The effective hole mass, effective electron mass and mean nearest-neighbour distance of crystals of two elements

What follows is a table of 12 crystals of two elements with their effective hole mass, effective electron mass and mean nearest-neighbour distance, each value calculated with r2SCAN in VASP.

```json
[
  {"crystal": "Cs3Sb", "structure": "P6_3/mmc", "hole mass (mₑ)": 1.47, "electron mass (mₑ)": 0.21, "mean nearest-neighbour distance (Å)": 3.9006},
  {"crystal": "Sr3As2", "structure": "Immm", "hole mass (mₑ)": 0.75, "electron mass (mₑ)": 0.19, "mean nearest-neighbour distance (Å)": 3.1112},
  {"crystal": "Sr3Sb4", "structure": "Fdd2", "hole mass (mₑ)": 0.78, "electron mass (mₑ)": 0.25, "mean nearest-neighbour distance (Å)": 3.0963},
  {"crystal": "MgSe", "structure": "P6_3mc", "hole mass (mₑ)": 0.63, "electron mass (mₑ)": 0.22, "mean nearest-neighbour distance (Å)": 2.5707},
  {"crystal": "Ga4Br7", "structure": "R-3m", "hole mass (mₑ)": 2.47, "electron mass (mₑ)": 0.59, "mean nearest-neighbour distance (Å)": 2.5660},
  {"crystal": "WSe3", "structure": "P4/ncc", "hole mass (mₑ)": 0.92, "electron mass (mₑ)": 0.72, "mean nearest-neighbour distance (Å)": 2.3498},
  {"crystal": "SiSe2", "structure": "C2", "hole mass (mₑ)": 1.18, "electron mass (mₑ)": 0.51, "mean nearest-neighbour distance (Å)": 2.2864},
  {"crystal": "ZnO", "structure": "zinc blende", "hole mass (mₑ)": 0.50, "electron mass (mₑ)": 0.18, "mean nearest-neighbour distance (Å)": 1.9757},
  {"crystal": "Sb2O5", "structure": "P2_1/c", "hole mass (mₑ)": 1.20, "electron mass (mₑ)": 0.24, "mean nearest-neighbour distance (Å)": 1.9424},
  {"crystal": "ZnF2", "structure": "P6_222", "hole mass (mₑ)": 2.04, "electron mass (mₑ)": 0.61, "mean nearest-neighbour distance (Å)": 1.8976},
  {"crystal": "V2O5", "structure": "Pmmn", "hole mass (mₑ)": 2.58, "electron mass (mₑ)": 2.76, "mean nearest-neighbour distance (Å)": 1.6969},
  {"crystal": "CO2", "structure": "C2/c", "hole mass (mₑ)": 1.82, "electron mass (mₑ)": 0.97, "mean nearest-neighbour distance (Å)": 1.3722}
]
```

V2O5 comes out with the largest effective electron mass in the table (2.76 mₑ), and ZnO with the smallest effective electron mass (0.18 mₑ). The effective hole mass and the effective electron mass broadly go together here, so that a larger effective hole mass usually comes with a larger effective electron mass.

An example that does not follow the pattern is Cs3Sb, whose effective hole mass of 1.47 mₑ exceeds the 0.78 mₑ of Sr3Sb4, while the effective electron mass of Cs3Sb (0.21 mₑ) is smaller than that of Sr3Sb4 (0.25 mₑ). If you separate out the 4 crystals that contain oxygen, their mean effective electron mass is 1.04 mₑ, against 0.41 mₑ for the remaining ones.